### Density of states near the Fermi level, formation energy and mean nearest-neighbour distance across crystals that contain copper

We calculate the density of states near the Fermi level, formation energy and mean nearest-neighbour distance of 20 crystals that contain copper with PBE, running SIESTA 5.4.2, and collect the results in this table. The mean atomic mass column needs only the formula of each crystal, not a calculation.

```
crystal	DOS within 0.2 eV of the Fermi level (states/eV per atom)	formation energy (eV/atom)	mean nearest-neighbour distance (Å)	mean atomic mass (u)
TaCu (R-3m)	0.8	0.27	2.785	122.2
In4CuAg (I422)	0.4	0.02	2.886	105.1
CuIrGe2 (Pnnm)	0.4	-0.09	2.546	100.3
AlCuPtRu2 (I4mm)	1.1	-0.11	2.579	97.5
LiCuPb (P6_3/mmc)	0.3	-0.03	2.808	92.6
TiTaCu2 (P-6m2)	1.0	0.20	2.754	89.0
MnCu3Sb2 (P4mm)	0.4	0.10	2.665	81.5
In2Ni4CuAg (Pm)	0.6	0.03	2.601	79.5
NbCu (WC type)	0.8	0.25	2.764	78.2
Ni2CuSn (Heusler)	0.6	-0.09	2.605	74.9
CdCuSi (P6_3/mmc)	0.4	0.24	2.580	68.0
CoCuGe2 (Pnnm)	0.6	0.02	2.449	66.9
Al2CuAg2 (C2/m)	0.3	-0.05	2.751	66.7
CoCu3 (Cu3Au type)	1.0	0.20	2.550	62.4
Al3Cu3Ru2 (P-6m2)	0.5	-0.11	2.469	59.2
Al2CdCu (P-3m1)	0.4	0.08	2.537	57.5
Sr2CuWO6 (Fm-3m)	0.4	-2.33	2.126	51.9
Al5Cu4Ag (C2/m)	0.2	-0.16	2.516	49.7
CuS (P6_3mc)	0.9	-0.12	2.270	47.8
RbMnCuN2 (P-4m2)	0.4	-0.07	2.192	46.4
```

- In4CuAg has the largest mean nearest-neighbour distance in the table, at 2.886 Å, and Sr2CuWO6 has the smallest, at 2.126 Å.
- As a rule, though not without exceptions, the mean nearest-neighbour distance is larger where the mean atomic mass is higher.
- Compare CuIrGe2 with Al2CuAg2: CuIrGe2 has a higher mean atomic mass (100.3 u against 66.7 u), and still its mean nearest-neighbour distance is smaller (2.546 Å against 2.751 Å).

Some of these crystals exist only on paper, and the calculations do not show whether all of them can be made.